**Ionisation energy and band gap for a set of films that contain selenium**

I calculated ionisation energy and band gap for 6 films that contain selenium with LDA, using CP2K 2026.2. The results are collected in the table below.

```json
[
  {"crystal": "CdHgSeS(11-20)", "crystal structure": "R3m", "film": "8.4 Å", "ionisation energy (eV)": 5.65, "band gap (eV)": 1.0},
  {"crystal": "Bi2SeO2(101)", "crystal structure": "I4/mmm", "film": "7.4 Å", "ionisation energy (eV)": 5.05, "band gap (eV)": 1.6},
  {"crystal": "SnPbTeSe(11-20)", "crystal structure": "R3m", "film": "4.4 Å", "ionisation energy (eV)": 4.92, "band gap (eV)": 1.0},
  {"crystal": "Pb4SeS3(10-10)", "crystal structure": "R-3m", "film": "6.1 Å", "ionisation energy (eV)": 4.82, "band gap (eV)": 0.4},
  {"crystal": "ZnSe(10-10)", "crystal structure": "wurtzite", "film": "6.9 Å", "ionisation energy (eV)": 5.68, "band gap (eV)": 1.9},
  {"crystal": "Ge3TeSeS(010)", "crystal structure": "Cm", "film": "9.9 Å", "ionisation energy (eV)": 4.91, "band gap (eV)": 0.7}
]
```

Crystals with a higher ionisation energy mostly have a larger band gap as well. An exception is CdHgSeS(11-20): its ionisation energy (5.65 eV) is higher than that of Bi2SeO2(101) (5.05 eV), yet its band gap (1.0 eV) is smaller than that of Bi2SeO2(101) (1.6 eV). The ionisation energy hardly separates CdHgSeS(11-20) from ZnSe(10-10) (5.65 eV against 5.68 eV). The band gap, however, does: 1.0 eV for CdHgSeS(11-20), 1.9 eV for ZnSe(10-10).